We calculated the densities of states near the Fermi level of 18 crystals of two elements with revTPSS, running the calculations in VASP. The table gathers the results. The geometry of each crystal comes from an earlier relaxation with PBEsol, a separate method. The mean atomic mass in the table is not a result of the calculations. It follows directly from the chemical formula.

```json
[
  {"crystal": "Si3C", "structure": "P-3m1", "DOS within 0.2 eV of the Fermi level (states/eV per atom)": 0.2, "mean atomic mass (u)": 24},
  {"crystal": "TiC", "structure": "P6_3mc", "DOS within 0.2 eV of the Fermi level (states/eV per atom)": 0.1, "mean atomic mass (u)": 30},
  {"crystal": "Ti3Al", "structure": "I4/mmm", "DOS within 0.2 eV of the Fermi level (states/eV per atom)": 1.0, "mean atomic mass (u)": 43},
  {"crystal": "TiNi", "structure": "CsCl type", "DOS within 0.2 eV of the Fermi level (states/eV per atom)": 1.3, "mean atomic mass (u)": 53},
  {"crystal": "NbN", "structure": "WC type", "DOS within 0.2 eV of the Fermi level (states/eV per atom)": 0.1, "mean atomic mass (u)": 53},
  {"crystal": "TiCu", "structure": "R-3m", "DOS within 0.2 eV of the Fermi level (states/eV per atom)": 1.1, "mean atomic mass (u)": 56},
  {"crystal": "FeCo", "structure": "Cmme", "DOS within 0.2 eV of the Fermi level (states/eV per atom)": 0.9, "mean atomic mass (u)": 57},
  {"crystal": "CoCu", "structure": "P3m1", "DOS within 0.2 eV of the Fermi level (states/eV per atom)": 0.5, "mean atomic mass (u)": 61},
  {"crystal": "MoP", "structure": "rock salt", "DOS within 0.2 eV of the Fermi level (states/eV per atom)": 1.2, "mean atomic mass (u)": 63},
  {"crystal": "Ge7C", "structure": "P3m1", "DOS within 0.2 eV of the Fermi level (states/eV per atom)": 0.1, "mean atomic mass (u)": 65},
  {"crystal": "Zr2Ti3", "structure": "R-3m", "DOS within 0.2 eV of the Fermi level (states/eV per atom)": 1.9, "mean atomic mass (u)": 65},
  {"crystal": "NiGe", "structure": "P2_13", "DOS within 0.2 eV of the Fermi level (states/eV per atom)": 0.4, "mean atomic mass (u)": 66},
  {"crystal": "Ge7Pb", "structure": "P3m1", "DOS within 0.2 eV of the Fermi level (states/eV per atom)": 0.1, "mean atomic mass (u)": 89},
  {"crystal": "InSe", "structure": "wurtzite", "DOS within 0.2 eV of the Fermi level (states/eV per atom)": 0.4, "mean atomic mass (u)": 97},
  {"crystal": "NbPd3", "structure": "I4/mmm", "DOS within 0.2 eV of the Fermi level (states/eV per atom)": 0.5, "mean atomic mass (u)": 103},
  {"crystal": "Cd3Pd", "structure": "Cu3Au type", "DOS within 0.2 eV of the Fermi level (states/eV per atom)": 0.3, "mean atomic mass (u)": 111},
  {"crystal": "FePt", "structure": "CsCl type", "DOS within 0.2 eV of the Fermi level (states/eV per atom)": 1.2, "mean atomic mass (u)": 125},
  {"crystal": "PtTe2", "structure": "CdI2 type", "DOS within 0.2 eV of the Fermi level (states/eV per atom)": 0.4, "mean atomic mass (u)": 150}
]
```

Plotting density of states near the Fermi level against mean atomic mass for these crystals would give no clear trend. Compare Zr2Ti3 and NiGe. Their mean atomic mass is almost identical (65 u and 66 u), while their density of states near the Fermi level differs clearly (1.9 states/eV per atom and 0.4 states/eV per atom).